This table holds calculated values, not measured ones: the bulk modulus and formation energy of 16 crystals that contain bismuth, obtained with LDA in SIESTA 5.4.2. The mean atomic mass is not a result of the calculations. It follows from the formula.

```
crystal           structure  mean atomic mass (u)  bulk modulus (GPa)  formation energy (eV/atom)
Al2BiSb                P4mm                  96.2                  32                        0.06
TaNbBi2                Imm2                 173.0                 133                        0.45
TiBiO3     cubic perovskite                  61.0                 208                       -2.42
Bi2Te2Se               R-3m                 150.4                  43                       -0.30
Bi3Sb5                  R3m                 154.5                  46                        0.01
Mg2Bi                I4/mmm                  85.9                  46                       -0.07
Li12Bi3Sb             Pm-3m                  52.0                  34                       -0.64
CsNa2Bi             Heusler                  97.0                  20                       -0.47
Bi2Se3                 R-3m                 131.0                  52                       -0.42
Mg3Bi            Cu3Au type                  70.5                  48                       -0.16
Y3BiCl12              Im-3m                  56.3                  43                       -2.13
InBi                 P4/nmm                 161.9                  42                       -0.01
Na6BiSb               P-6m2                  58.6                  22                       -0.46
Bi3Sb                    Pm                 187.2                  41                        0.01
Mg2CdBi2              P-3m1                 115.8                  45                       -0.06
Ge2Bi2Se5             P-3m1                 106.5                  53                       -0.34
```

Of all the crystals here, TiBiO3 has the highest bulk modulus (208 GPa), while CsNa2Bi has the lowest (20 GPa). If I sort the crystals by mean atomic mass, the bulk moduli show no clear pattern along the list.